We calculate the volume per atom and density of 10 crystals with the cubic perovskite structure with PBE, running the unnamed code, and collect the results in this table. The calculations do not produce the mean atomic mass. We compute it from the formula.

| crystal | volume per atom (Å³) | density (g/cm³) | mean atomic mass (u) |
|---|---|---|---|
| CsPbI3 | 52.2 | 4.6 | 144 |
| CsPbBr3 | 43.3 | 4.5 | 116 |
| BaCaSe3 | 40.0 | 3.4 | 83 |
| CsPbCl3 | 37.7 | 3.9 | 89 |
| ZrPdSe3 | 27.8 | 5.2 | 87 |
| ZrMoS3 | 24.2 | 3.9 | 57 |
| MnMoAs3 | 23.2 | 5.4 | 75 |
| CrGaPd3 | 19.4 | 7.6 | 88 |
| BaZrO3 | 15.1 | 6.1 | 55 |
| RbHgH3 | 14.8 | 6.5 | 58 |

In most cases, a crystal whose mean atomic mass is higher also has a larger volume per atom. CrGaPd3 and BaCaSe3 run against this tendency: CrGaPd3 has the higher mean atomic mass (88 u against 83 u), yet its volume per atom is smaller (19.4 Å³ against 40.0 Å³). CsPbCl3 and CrGaPd3 match closely in mean atomic mass (89 u against 88 u) and still differ clearly in volume per atom (37.7 Å³ against 19.4 Å³).